Crystals that contain niobium: density and formation energy

This table gives the density and formation energy of 8 crystals that contain niobium. The figures were calculated, using revPBE within SIESTA 5.4.2.

| crystal | structure | density (g/cm³) | formation energy (eV/atom) |
|---|---|---|---|
| NbVS4 | Cmmm | 3.882 | −0.88 |
| Ti3NbO8 | P6_3mc | 4.119 | −2.77 |
| ZrNbSi4 | Amm2 | 5.078 | −0.50 |
| TaNbP2 | P3m1 | 7.006 | −0.15 |
| Zr2Nb2WC5 | R-3m | 8.552 | −0.60 |
| NbReP2 | Pmm2 | 9.340 | −0.58 |
| Ta2NbC3 | P-6 | 10.974 | −0.16 |
| NbRe2 | CdI2 type | 15.821 | 0.12 |

Of the crystals listed, NbRe2 has the highest density (15.821 g/cm³) and NbVS4 the lowest (3.882 g/cm³). As a general trend, a crystal with a higher formation energy tends to have a higher density too. Compare ZrNbSi4 with Zr2Nb2WC5. The formation energy is −0.50 eV/atom for ZrNbSi4 and −0.60 eV/atom for Zr2Nb2WC5, so ZrNbSi4 has the higher formation energy, but its density is lower: 5.078 g/cm³ against 8.552 g/cm³. Another counter-example is given by TaNbP2 and NbReP2. Although TaNbP2 has a higher formation energy (−0.15 eV/atom, against −0.58 eV/atom for NbReP2), its density of 7.006 g/cm³ is lower than the 9.340 g/cm³ found for NbReP2.